Using SIESTA at the PBEsol+D3(BJ) level, the volume per atom, formation energy and effective electron mass were worked out for 9 crystals that contain sodium, as the table shows.

| crystal | structure | volume per atom (Å³) | formation energy (eV/atom) | electron mass (mₑ) |
|---|---|---|---|---|
| NaAgAu2F8 | I422 | 13.71 | −1.3936 | 1.607 |
| NaZnHBr2 | Pmmm | 18.79 | −0.9967 | 0.628 |
| NaLi3O2 | Pn-3m | 9.60 | −1.7354 | 0.518 |
| Na5Li3O4 | P-43m | 11.61 | −1.5241 | 0.412 |
| Na7LiO4 | P-43m | 12.86 | −1.4397 | 0.379 |
| NaCdHBr2 | Pmmm | 21.11 | −1.0279 | 0.351 |
| Na4Mg2SeS3 | Fmm2 | 24.38 | −1.2138 | 0.279 |
| Na2MgSeS | I2_12_12_1 | 25.04 | −1.1689 | 0.262 |
| Na4Mg2Se3S | Fmm2 | 25.80 | −1.1207 | 0.248 |

The volume per atom and the effective electron mass tended to move in opposite directions in this table. One exception was NaAgAu2F8 compared with NaLi3O2. Its volume per atom was larger, at 13.71 Å³ versus 9.60 Å³, but its effective electron mass, at 1.607 mₑ, was larger than the 0.518 mₑ of NaLi3O2. The largest volume per atom belonged to Na4Mg2Se3S (25.80 Å³), the smallest to NaLi3O2 (9.60 Å³). Among the 3 crystals that contain sulfur, the volume per atom averaged 25.07 Å³, against 14.61 Å³ among the rest. Calculations of this kind did not show whether all of these crystals could actually be made, and some of them existed only on paper.